For 12 crystals of two elements, the mean nearest-neighbour distance, Fermi velocity and Young's modulus were calculated with PBEsol, using SIESTA, and are collected in the table.

```
crystal	mean nearest-neighbour distance (Å)	mean Fermi velocity (×10⁵ m/s)	Young's modulus (GPa)
ReW3 (Immm)	2.7062	6.277	422
CuRh3 (Pmmm)	2.6242	2.842	318
NbS (I4_1md)	2.4948	4.708	264
AgMo3 (Cu3Au type)	2.7943	6.339	249
ZrS (rock salt)	2.5874	8.172	158
TaNb (CsCl type)	2.8405	5.721	151
YS (rock salt)	2.7328	9.207	130
YSb (NiAs type)	3.0961	5.263	95
LaAs (NiAs type)	3.1019	3.389	87
LiAg2 (P-3m1)	2.7336	11.215	71
CsBi (P4/mmm)	3.5448	8.580	48
SrCa (CsCl type)	3.8570	2.509	16
```

Of the listed crystals, ReW3 has the highest Young's modulus, at 422 GPa, and SrCa the lowest, at 16 GPa. Crystals with a higher Young's modulus mostly have a smaller mean nearest-neighbour distance. Not all crystals follow this pattern. For ReW3, the Young's modulus is 422 GPa and thus higher than the 264 GPa of NbS, while the mean nearest-neighbour distance of ReW3 (2.7062 Å) is larger than that of NbS (2.4948 Å).